The values of surface energy, ionisation energy and minimum direct gap in this table are calculated, not measured. They come from LDA runs in CP2K for 6 films that contain titanium.

| crystal | crystal structure | film | surface energy (J/m²) | ionisation energy (eV) | minimum direct gap (eV) |
|---|---|---|---|---|---|
| TiSnS4(110) | Imma | 7.5 Å | 0.477 | 6.2 | 0.54 |
| TiSnO4(010) | Cmmm | 10.0 Å | 1.060 | 7.5 | 1.56 |
| TiSiO4(100) | Cmmm | 12.5 Å | 1.083 | 7.9 | 1.10 |
| KLaTi2O6(100) | I-42m | 8.2 Å | 1.283 | 6.5 | 2.34 |
| ZrTiO4(001) | P2/c | 7.7 Å | 1.292 | 6.4 | 2.37 |
| TiO2(001) | I4_1/amd | 7.3 Å | 1.413 | 6.5 | 1.89 |

- Crystals with a larger minimum direct gap mostly have a higher surface energy as well. The tendency has exceptions.
- Compare TiSnO4(010) with TiSiO4(100). The minimum direct gap of TiSnO4(010) is larger, at 1.56 eV versus 1.10 eV. Its surface energy, at 1.060 J/m² versus 1.083 J/m², is lower all the same.
- The largest minimum direct gap here is 2.37 eV, for ZrTiO4(001). The smallest is 0.54 eV, for TiSnS4(110).